For 9 crystals that contain aluminium, the mean nearest-neighbour distance and formation energy were calculated with PBEsol in VASP 6.6.1. The values are collected in the following table.

| crystal | mean nearest-neighbour distance (Å) | formation energy (eV/atom) |
|---|---|---|
| ZrHfAl6 (I4mm) | 2.8133 | −0.4593 |
| Li3Al2Bi2 (C2/m) | 2.8064 | −0.2058 |
| AlAg (CsCl type) | 2.7582 | −0.0008 |
| KAlTe2 (P3m1) | 2.7245 | −0.4370 |
| Al6Cu2Ru (Cmmm) | 2.4964 | −0.2108 |
| TiAl3Ni3Mo (R3m) | 2.4621 | −0.3701 |
| Sr3AlN3 (P6_3/m) | 2.1420 | −0.9069 |
| Al5GaP2N4 (P3m1) | 1.9802 | −0.8579 |
| LuAl3O6 (R3) | 1.8980 | −3.2517 |

In general, a larger mean nearest-neighbour distance goes with a higher formation energy, although the trend is not strict. One counterexample is ZrHfAl6, whose mean nearest-neighbour distance of 2.8133 Å is larger than that of Al6Cu2Ru (2.4964 Å). Its formation energy of −0.4593 eV/atom is nevertheless lower than the −0.2108 eV/atom found for Al6Cu2Ru. The mean nearest-neighbour distance ranges from 1.8980 Å for LuAl3O6 to 2.8133 Å for ZrHfAl6.